## Crystals of space group Pna2_1: band gaps from calculation

Using VASP at the PBE level, the band gaps were worked out for 10 crystals of space group Pna2_1, as the table shows. The calculations started from structures that had already been relaxed with PBEsol. The column of mean atomic masses derived from the formulas, not from the calculations.

```
crystal  mean atomic mass (u)  band gap (eV)
LiInS2                     46          2.354
NbAsO4                     39          2.835
GaCuO2                     41          0.195
ZnCl2                      45          4.144
MgGeN2                     31          2.811
MgSiN2                     20          4.125
NaInS2                     50          2.187
ScInN2                     47          2.057
LiGaS2                     35          3.030
SiO2                       20          5.723
```

Where the band gap was larger, the mean atomic mass was usually lower. The tendency did not hold for ZnCl2 and MgGeN2. Although ZnCl2 had the larger band gap, 4.144 eV against 2.811 eV, its mean atomic mass was higher (45 u against 31 u).

The comparison of LiInS2 with GaCuO2 turned up a further case. The band gap of LiInS2 was larger (2.354 eV versus 0.195 eV), and yet the mean atomic mass of LiInS2 was higher (46 u versus 41 u). Although the band gap of ZnCl2 (4.144 eV) was close to that of MgSiN2 (4.125 eV), their mean atomic masses differed markedly, at 45 u and 20 u. No crystal in the table exceeded the band gap of SiO2, which came to 5.723 eV, and none fell below the 0.195 eV of GaCuO2.